# Results for films with (100) faces: electron affinity, ionisation energy and mean nearest-neighbour distance

This table holds calculated electron affinity, ionisation energy and mean nearest-neighbour distance for 9 films with (100) faces. The calculations used PBEsol and were run in the unnamed plane-wave code.

| crystal | crystal structure | film | electron affinity (eV) | ionisation energy (eV) | mean nearest-neighbour distance (Å) |
|---|---|---|---|---|---|
| ScTaO4(100) | Cmmm | 13.3 Å | 5.818 | 6.8 | 1.916 |
| ZrO2(100) | P4_2/nmc | 3.6 Å | 2.626 | 6.2 | 1.981 |
| Sc2O3(100) | C2/m | 11.3 Å | 2.798 | 6.5 | 2.036 |
| NaScZn4N4(100) | P2/m | 17.3 Å | 2.939 | 3.8 | 2.052 |
| Y2O3(100) | C2/m | 4.5 Å | 1.928 | 5.1 | 2.178 |
| ZnBeGeSnP4(100) | I-4 | 10.8 Å | 4.831 | 4.9 | 2.251 |
| GaInS2(100) | Pmn2_1 | 3.8 Å | 4.471 | 5.7 | 2.386 |
| La5As4P(100) | Immm | 8.6 Å | 3.280 | 3.4 | 2.891 |
| Pb3Te2S(100) | I4/mmm | 11.1 Å | 4.433 | 4.5 | 2.984 |

The mean nearest-neighbour distance and the ionisation energy tend to move in opposite directions in this table. Compare GaInS2(100) with NaScZn4N4(100). The mean nearest-neighbour distance is 2.386 Å for GaInS2(100) and 2.052 Å for NaScZn4N4(100). The ionisation energy is 5.7 eV for GaInS2(100) and 3.8 eV for NaScZn4N4(100), so GaInS2(100) has the higher ionisation energy despite its larger mean nearest-neighbour distance. Pb3Te2S(100) has the largest mean nearest-neighbour distance in the table, at 2.984 Å. ScTaO4(100) has the smallest, at 1.916 Å. Compare Sc2O3(100) (mean nearest-neighbour distance 2.036 Å, ionisation energy 6.5 eV) with NaScZn4N4(100) (mean nearest-neighbour distance 2.052 Å, ionisation energy 3.8 eV). The mean nearest-neighbour distances are close, the ionisation energies clearly differ.